## Drude plasma energy, basal-plane product of resistivity and mean free path and Poisson's ratio of crystals of two elements

Each row is one of 7 crystals of two elements. The columns give the Drude plasma energy, basal-plane product of resistivity and mean free path and Poisson's ratio. These were calculated in VASP 6.6.1 with PBEsol.

| crystal | structure | Drude plasma energy (eV) | basal-plane product of resistivity and mean free path (×10⁻¹⁶ Ω m²) | Poisson's ratio |
|---|---|---|---|---|
| AgPt | R-3m | 7.0 | 7.38 | 0.351 |
| TiMo2 | I4/mmm | 6.4 | 5.99 | 0.306 |
| FeCo | WC type | 6.2 | 4.12 | 0.282 |
| AlFe | CsCl type | 5.9 | 5.92 | 0.258 |
| MoP | WC type | 5.6 | 12.46 | 0.246 |
| SrHg | CsCl type | 5.2 | 14.74 | 0.275 |
| Al5Mo | R32 | 4.1 | 21.04 | 0.209 |

The Poisson's ratio is highest for AgPt (0.351) and lowest for Al5Mo (0.209). Crystals with a higher Drude plasma energy mostly have a higher Poisson's ratio. Compare AlFe and SrHg. AlFe has a higher Drude plasma energy, 5.9 eV against 5.2 eV. Yet its Poisson's ratio is lower, 0.258 against 0.275. The mean Poisson's ratio is 0.254 for the crystals that contain molybdenum. There are 3 of them. The mean for all other crystals is 0.291.